### Table of mean nearest-neighbour distance and formation energy for crystals that contain tungsten

This table holds calculated mean nearest-neighbour distance and formation energy for 11 crystals that contain tungsten. The calculations used PBE and were run in CP2K 2026.2. The mean atomic mass is fixed by the formula of each crystal, so it is not an output of the calculations.

```
crystal    structure  mean nearest-neighbour distance (Å)  mean atomic mass (u)  formation energy (eV/atom)
WSiGe2O8          P3                                 1.72                 40.43                      -1.845
WMoO6           Pmma                                 1.82                 46.97                      -2.033
WSnO5         Pmn2_1                                 1.90                 54.65                      -1.724
Zr2WMoSi8       C222                                 2.56                 57.24                      -0.396
ZrNb3WC5         R3m                                 2.23                 61.38                      -0.534
ZrTaWSi6          P2                                 2.57                 69.39                      -0.438
FeCoW4B4        C2/m                                 2.10                 89.34                      -0.435
WSb2            Fdd2                                 2.71                142.45                       0.439
PdW           P4/mmm                                 2.73                145.13                       0.116
TaW2Mo          P4mm                                 2.76                161.15                      -0.107
TaW3           Fm-3m                                 2.77                183.12                      -0.086
```

At the top of the mean nearest-neighbour distance range is TaW3 with 2.77 Å, and at the bottom is WSiGe2O8 with 1.72 Å. Crystals with a larger mean nearest-neighbour distance mostly have a higher mean atomic mass as well. The tendency does not hold for Zr2WMoSi8 and FeCoW4B4. With 2.56 Å against 2.10 Å, Zr2WMoSi8 has the larger mean nearest-neighbour distance, but its mean atomic mass, 57.24 u, is lower than that of FeCoW4B4, 89.34 u.